For 7 crystals that contain oxygen, the band gaps were computed with the unnamed code using r2SCAN. The values are collected in the table below. Before these calculations, all structures were relaxed with PBEsol. As for the mean atomic mass, it follows from the formula alone and is not a product of the calculations. Whether every crystal listed here can actually be made is not something such calculations reveal, and some are known only on paper.

```
crystal,mean atomic mass (u),band gap (eV)
LiPSO (P3m1),21.5,1.64
ScGa2InO6 (Cm),39.5,3.05
CuO (rock salt),39.8,0.00
KLaZr2O6 (Amm2),45.6,3.81
ZrHf2TiO8 (Amm2),52.0,3.21
La2LuAlO6 (Pm),57.6,3.70
SrCaIr3O8 (R3m),64.0,0.00
```

In this set, knowing the mean atomic mass of a crystal says little about its band gap. Between ScGa2InO6 and CuO, the mean atomic mass hardly differs (39.5 u compared with 39.8 u), while the band gap differs markedly (3.05 eV compared with 0.00 eV).